I calculated the band gap and surface energy for 14 films with (111) faces with r2SCAN, using GPAW, and put the results in the table below.

| crystal | crystal structure | film | band gap (eV) | surface energy (J/m²) |
|---|---|---|---|---|
| TaRu3(111) | Cu3Au type | 8.9 Å | 0.00 | 2.44 |
| TiH2(111) | fluorite | 15.2 Å | 0.00 | 1.33 |
| LuGa3(111) | Cu3Au type | 4.8 Å | 0.00 | 1.07 |
| CuAu3(111) | Cu3Au type | 9.2 Å | 0.00 | 0.94 |
| Ge(111) | Pm-3m | 4.6 Å | 0.00 | 0.67 |
| YSn3(111) | Cu3Au type | 5.4 Å | 0.00 | 0.55 |
| Mg3P2(111) | Pn-3m | 10.4 Å | 1.76 | 0.48 |
| CaF2(111) | fluorite | 12.6 Å | 7.60 | 0.48 |
| Ba(111) | fcc | 3.6 Å | 0.00 | 0.34 |
| Ba2Si(111) | antifluorite | 4.6 Å | 0.37 | 0.34 |
| Rb2SnBr6(111) | Fm-3m | 6.1 Å | 2.19 | 0.07 |
| Rb2TeCl6(111) | Fm-3m | 18.3 Å | 2.82 | 0.07 |
| Cs2TeI6(111) | Fm-3m | 6.7 Å | 1.96 | 0.06 |
| Cs2ZrI6(111) | Fm-3m | 6.7 Å | 2.34 | 0.06 |

The surface energy and the band gap tend to move in opposite directions here. Where the surface energy is higher, the band gap is usually smaller. CaF2(111) and Cs2TeI6(111) go against it. The surface energy of CaF2(111) is higher than that of Cs2TeI6(111) (0.48 J/m² and 0.06 J/m²), but the band gap of CaF2(111) is larger: 7.60 eV compared with 1.96 eV.